Each row is one of 10 films that contain silicon. The columns hold work function and surface energy. The values come from PBEsol calculations run in CP2K.

```
crystal,crystal structure,film,work function (eV),surface energy (J/m²)
HfCoNiSi2(100),I-4m2,7.4 Å,4.59,2.634
ZrHfSi2(010),Pmc2_1,10.5 Å,4.01,2.532
VSi2(0001),P6_422,4.2 Å,4.57,2.359
WMo2Si6(001),C222,13.2 Å,4.55,2.249
WSi2(0001),P6_222,11.0 Å,4.42,2.194
Co2NiSi6(100),Immm,7.5 Å,5.12,1.902
CoNiSi4(11-20),R-3m,5.7 Å,4.99,1.864
RhSi(001),P2_1/c,5.1 Å,4.87,1.796
SiGeC(010),Imm2,6.9 Å,4.86,1.546
Si5C(100),Imm2,7.1 Å,5.03,1.423
```

The surface energies mostly run against the work functions. A crystal with a larger work function usually has a lower surface energy. HfCoNiSi2(100) and WSi2(0001) are one exception to this. The work function of HfCoNiSi2(100) is larger (4.59 eV against 4.42 eV). Its surface energy is higher (2.634 J/m² against 2.194 J/m²). The tendency also fails for Co2NiSi6(100) and SiGeC(010). Co2NiSi6(100) has the larger work function of the two, with 5.12 eV compared to 4.86 eV. Its surface energy of 1.902 J/m² is nevertheless higher than the 1.546 J/m² of SiGeC(010). The surface energy ranges from 1.423 J/m² for Si5C(100) to 2.634 J/m² for HfCoNiSi2(100).